### Computed layer spacing and mean nearest-neighbour distance in sheets that contain bromine

Calculations with SevenNet-0+D3(BJ) in SevenNet 0.13.0 give the layer spacing and mean nearest-neighbour distance of the 12 sheets that contain bromine listed here.

| crystal | form | layer spacing (Å) | mean nearest-neighbour distance (Å) |
|---|---|---|---|
| Bi2BrClO2 | 2 layers | 7.8050 | 2.59 |
| NaBiAsBr | 3 layers | 7.4283 | 2.78 |
| Ti2BrN2F | 2 layers | 7.0262 | 2.10 |
| MgGeBr6 | 2 layers | 6.3687 | 2.53 |
| Mg2Br3Cl | 2 layers | 6.2995 | 2.61 |
| ZnCdBr4 | 2 layers | 6.2953 | 2.67 |
| CdGeBr6 | 2 layers | 6.2946 | 2.55 |
| ZrPbBr6 | 3 layers | 6.2913 | 2.70 |
| BiBr3 | 2 layers | 6.2648 | 2.89 |
| NbInP2Br2 | 2 layers | 6.0857 | 2.53 |
| IrBr3 | 2 layers | 6.0268 | 2.50 |
| CuTeBr | 2 layers | 5.4511 | 2.50 |

No consistent pattern links the mean nearest-neighbour distance to the layer spacing in these data. Among these crystals, the layer spacing is largest for Bi2BrClO2 and smallest for CuTeBr, at 7.8050 Å and 5.4511 Å respectively.